Crystals of space group Pm that contain nitrogen: calculated lattice parameter b, effective electron mass, minimum direct gap and effective hole mass

This table covers 9 crystals of space group Pm that contain nitrogen. The columns give lattice parameter b, effective electron mass, minimum direct gap and effective hole mass, calculated with PBE using VASP.

\begin{tabular}{lrrrr}
\hline
crystal & b (Å) & electron mass (mₑ) & minimum direct gap (eV) & hole mass (mₑ) \\
\hline
Al2Ga6P7N & 3.819 & 0.15 & 0.75 & 0.23 \\
Y3Sc4GaN8 & 3.275 & 0.24 & 0.38 & 0.42 \\
Y4Sc2GaInN8 & 3.362 & 0.33 & 0.84 & 0.58 \\
Al3In2B3N8 & 3.053 & 0.35 & 0.84 & 0.72 \\
Ga3BSb4N8 & 3.196 & 0.72 & 0.73 & 0.76 \\
AlGaSb2N4 & 3.257 & 0.85 & 0.76 & 1.12 \\
YGa2BN4 & 3.198 & 0.23 & 1.93 & 1.27 \\
HfSiGeN4 & 3.146 & 0.38 & 2.06 & 1.51 \\
Y3AlGa3InN8 & 3.479 & 0.22 & 1.57 & 2.18 \\
\hline
\end{tabular}

Crystals with a larger effective electron mass mostly have a smaller lattice parameter b. AlGaSb2N4 and Al3In2B3N8 go against the tendency. The effective electron mass is larger for AlGaSb2N4, at 0.85 mₑ against 0.35 mₑ. Its lattice parameter b is still larger, at 3.257 Å against 3.053 Å.

Al2Ga6P7N has the largest lattice parameter b in the table, at 3.819 Å. Al3In2B3N8 has the smallest, at 3.053 Å. The mean lattice parameter b is 3.149 Å among the 3 crystals that contain boron. It is 3.390 Å among the others.